The following table reports the maximum zone-centre phonon frequency without LO shift, mean nearest-neighbour distance, minimum optical phonon frequency and density of 15 crystals that contain iron. All values were computed at the PET-OMat-S level with UPET.

| crystal | structure | max. phonon at Γ, no LO shift (cm⁻¹) | mean nearest-neighbour distance (Å) | min. optical phonon at Γ (cm⁻¹) | density (g/cm³) |
|---|---|---|---|---|---|
| FeRuSi4 | R-3m | 345.5 | 2.33 | 117 | 5.3 |
| Ba2FeNiO6 | P4/mmm | 455.9 | 2.14 | 96 | 6.1 |
| MnFe2BiO6 | R3 | 591.0 | 2.03 | -470 | 6.6 |
| Fe7NiB4 | Cmm2 | 545.9 | 2.14 | 94 | 7.6 |
| ZrFe2Sn2 | I4/mmm | 225.2 | 2.71 | 78 | 7.7 |
| Fe2TeC | Pmc2_1 | 584.6 | 2.02 | 62 | 8.1 |
| NbMnFe4 | P-6m2 | 353.6 | 2.47 | 88 | 8.3 |
| Cr3Fe3Sn2 | P-6m2 | 267.4 | 2.50 | 89 | 8.3 |
| MnFe2Ni3 | Pmmm | 277.1 | 2.50 | 93 | 8.3 |
| MnFe2Ni | P4mm | 267.3 | 2.44 | 153 | 8.7 |
| Ti2Fe8WMo | P3m1 | 372.9 | 2.46 | 81 | 9.3 |
| FePd | P3m1 | 240.0 | 2.58 | -69 | 9.7 |
| Fe2Ni3Pd3 | Pm | 274.1 | 2.54 | 53 | 9.8 |
| Fe3Co3Pb2C2 | P-4m2 | 647.1 | 2.11 | 77 | 10.9 |
| Mn2FePt | Pmmm | 252.4 | 2.39 | 135 | 12.6 |

A comparison of the maximum zone-centre phonon frequency without LO shift with the minimum optical phonon frequency reveals no clear trend for the crystals listed. The highest minimum optical phonon frequency in the table is that of MnFe2Ni, at 153 cm⁻¹, whereas MnFe2BiO6, at -470 cm⁻¹, has the lowest.

Imaginary phonon frequencies appear in the table with a negative sign. A structure with at least one such frequency is not stable in the form considered. Some of the crystals considered here exist only on paper, and calculations of this type cannot show whether all of them can be made.